Below are volume per atom and density of 11 crystals that contain molybdenum, calculated with PBE+D3(BJ) using GPAW 26.7.0. Only the mean atomic mass is not calculated. It is fixed by the formula.

```
crystal,volume per atom (Å³),density (g/cm³),mean atomic mass (u)
WMoO4 (Cm),11.423,8.3,57.3
WMoTe2S2 (Pm),21.374,7.8,99.9
TaMo3Se8 (P-6m2),20.075,7.6,91.7
Mo2Te2SeS (P3m1),20.975,7.4,93.0
Nb2Mo2Te3Se5 (Pm),21.968,7.3,96.3
Nb2Mo2TeSe6S (P3m1),20.546,6.8,84.3
VMoTe2S2 (P3m1),20.028,6.4,77.7
Mo4Te2SeS5 (P3m1),19.021,6.4,73.2
NbMo2Se3S3 (P3m1),18.633,6.1,68.7
NbWMo2S8 (P3m1),17.587,5.7,60.4
Ti2NbMoS8 (P3m1),18.098,4.1,45.1
```

The volume per atom is largest for Nb2Mo2Te3Se5 and smallest for WMoO4, at 21.968 Å³ and 11.423 Å³ respectively. As a rule, the entries with a larger volume per atom are also those with a higher mean atomic mass. Nb2Mo2Te3Se5 and WMoTe2S2 go against this: Nb2Mo2Te3Se5 has the larger volume per atom of the two (21.968 Å³ against 21.374 Å³), yet its mean atomic mass is lower, 96.3 u against 99.9 u. For the 6 entries that contain tellurium, the mean volume per atom comes to 20.652 Å³, while the rest come to 17.163 Å³.